Table of computed mean nearest-neighbour distance and density for crystals of two elements

We compute the mean nearest-neighbour distance and density of 13 crystals of two elements with LDA, using GPAW, and collect the results in the table below. The mean atomic mass does not come from the calculations but follows directly from the formula. LDA typically underestimates volumes slightly, so the resulting densities come out slightly high.

| crystal | mean atomic mass (u) | mean nearest-neighbour distance (Å) | density (g/cm³) |
|---|---|---|---|
| SnSe (rock salt) | 98.8 | 2.9381 | 6.5 |
| LuGa3 (Cu3Au type) | 96.0 | 2.8921 | 9.3 |
| ScAg (CsCl type) | 76.4 | 2.8907 | 6.8 |
| Hf2Ni (I4/mcm) | 138.6 | 2.6265 | 13.8 |
| TaCo3 (Cu3Au type) | 89.4 | 2.5175 | 13.2 |
| FeRh (Cmmm) | 79.4 | 2.5063 | 10.6 |
| TaP (rock salt) | 106.0 | 2.4920 | 11.4 |
| Ta2S5 (I4/mmm) | 74.6 | 2.2927 | 3.8 |
| SiSe2 (P6_222) | 62.0 | 2.2895 | 3.4 |
| WP2 (P6_3/mmc) | 81.9 | 2.2348 | 8.5 |
| Ge5C (P3m1) | 62.5 | 2.2093 | 5.6 |
| TiO2 (I4/mmm) | 26.6 | 1.8372 | 3.8 |
| BP (Fmm2) | 20.9 | 1.8357 | 2.2 |

Of all entries, Hf2Ni shows the highest density, at 13.8 g/cm³, while BP shows the lowest density, at 2.2 g/cm³. A higher mean atomic mass mostly goes with a higher density in this set. Compared with FeRh, SnSe has a higher mean atomic mass (98.8 u against 79.4 u), yet a lower density (6.5 g/cm³ against 10.6 g/cm³), contrary to the trend. Although the atoms of SnSe are heavier, SnSe is the less dense of the two because they take up more room: its volume per atom is 25.36 Å³, against 12.49 Å³ for FeRh. Density is the mean atomic mass divided by the volume per atom.